# Formation energy, volume per atom and effective hole mass in crystals that contain oxygen

SIESTA 5.4.2 calculations with vdW-DF provided the formation energy, volume per atom and effective hole mass of the 6 crystals that contain oxygen in the table.

| crystal | formation energy (eV/atom) | volume per atom (Å³) | hole mass (mₑ) |
|---|---|---|---|
| ZrCO4 (I4_1/amd) | -2.3311 | 9.929 | 2.33 |
| TiSiO4 (Cmmm) | -3.0294 | 9.588 | 1.93 |
| YTaO4 (P-4m2) | -3.2877 | 12.085 | 1.53 |
| Ge2N2O (Cmc2_1) | -0.4557 | 14.512 | 1.51 |
| Mg6ZnCdO8 (C2/m) | -2.5539 | 10.632 | 1.12 |
| Ti2GePbO6 (I4mm) | -2.4791 | 14.603 | 0.88 |

Of the crystals listed, ZrCO4 has the largest effective hole mass (2.33 mₑ) and Ti2GePbO6 the smallest (0.88 mₑ). The table shows a tendency for the effective hole mass and the volume per atom to vary in opposite directions. ZrCO4 and TiSiO4 are one exception. ZrCO4 has the larger effective hole mass of the two, 2.33 mₑ compared with 1.93 mₑ, while its volume per atom, 9.929 Å³, is larger than that of TiSiO4, 9.588 Å³.